## Crystals that contain strontium and their band gap, volume per atom and density

We ran HSE06 calculations in the unnamed code for 11 crystals that contain strontium. The table shows the resulting band gap, volume per atom and density.

| crystal | band gap (eV) | volume per atom (Å³) | density (g/cm³) |
|---|---|---|---|
| Ba2SrCaNb2O9 (P-3m1) | 4.50 | 15.24 | 5.3 |
| SrO2 (Cmcm) | 4.45 | 17.36 | 3.8 |
| BaSrO2 (P-3m1) | 4.04 | 18.61 | 5.7 |
| SrMnTeO6 (P312) | 4.02 | 13.40 | 5.0 |
| SrMgO2 (P4/mmm) | 3.43 | 13.87 | 4.3 |
| SrPb3O4 (I4mm) | 2.77 | 21.66 | 7.4 |
| BaSrGe2O6 (Fm-3m) | 1.52 | 11.43 | 6.8 |
| SrGa2Ir3 (P6/mmm) | 0.00 | 17.67 | 12.6 |
| BaSrCuO3 (Pmmm) | 0.00 | 15.82 | 5.9 |
| SrCuGe3 (Fmm2) | 0.00 | 20.15 | 6.1 |
| KSrHf2O6 (P4/mmm) | 0.00 | 14.15 | 6.8 |

Compare the density and band gap columns. Mostly, where the density is higher, the band gap is smaller. Take SrPb3O4 and BaSrCuO3. The density of SrPb3O4 is higher (7.4 g/cm³ vs. 5.9 g/cm³), but its band gap is larger (2.77 eV vs. 0.00 eV). This goes against the trend.

Likewise, Ba2SrCaNb2O9 does not follow the trend when set against SrMgO2. Its density is higher (5.3 g/cm³ versus 4.3 g/cm³). But its band gap is larger (4.50 eV versus 3.43 eV). The density spans from 3.8 g/cm³ for SrO2 to 12.6 g/cm³ for SrGa2Ir3.

Some of these crystals are known only on paper. These calculations do not tell us which ones can be made.